**Table of effective electron mass and minimum direct gap for crystals of four elements**

This table covers 8 crystals of four elements. For each crystal it gives effective electron mass and minimum direct gap. The values come from rVV10 calculations run in VASP. The crystal structures were relaxed beforehand with r2SCAN.

```json
[
  {"crystal": "CdPbSeS (P3m1)", "electron mass (mₑ)": 0.3, "minimum direct gap (eV)": 0.771},
  {"crystal": "Zn3CdSe2S2 (R3m)", "electron mass (mₑ)": 0.1, "minimum direct gap (eV)": 1.028},
  {"crystal": "Mg2ZnCdTe4 (Cm)", "electron mass (mₑ)": 0.1, "minimum direct gap (eV)": 1.120},
  {"crystal": "LuScAl2S6 (P2_1/c)", "electron mass (mₑ)": 1.4, "minimum direct gap (eV)": 1.144},
  {"crystal": "Mg2ZnCdS4 (Cm)", "electron mass (mₑ)": 0.2, "minimum direct gap (eV)": 1.934},
  {"crystal": "SrHfAl2O6 (R32)", "electron mass (mₑ)": 0.6, "minimum direct gap (eV)": 3.781},
  {"crystal": "Sr2ZrSnO6 (Fm-3m)", "electron mass (mₑ)": 0.4, "minimum direct gap (eV)": 4.114},
  {"crystal": "YScSi2O7 (C2)", "electron mass (mₑ)": 1.8, "minimum direct gap (eV)": 4.736}
]
```

The 4 crystals that contain cadmium have a mean effective electron mass of 0.2 mₑ. The other crystals have a mean effective electron mass of 1.1 mₑ. Crystals with a larger minimum direct gap mostly have a larger effective electron mass as well.

The tendency does not hold for every pair. For Mg2ZnCdTe4, the minimum direct gap is larger than for CdPbSeS (1.120 eV and 0.771 eV), but the effective electron mass is smaller (0.1 mₑ and 0.3 mₑ). The comparison of Sr2ZrSnO6 with LuScAl2S6 gives another exception. Sr2ZrSnO6 reaches the larger minimum direct gap of the two, with 4.114 eV for Sr2ZrSnO6 and 1.144 eV for LuScAl2S6. For effective electron mass, the value of Sr2ZrSnO6 is smaller, with 0.4 mₑ for Sr2ZrSnO6 and 1.4 mₑ for LuScAl2S6.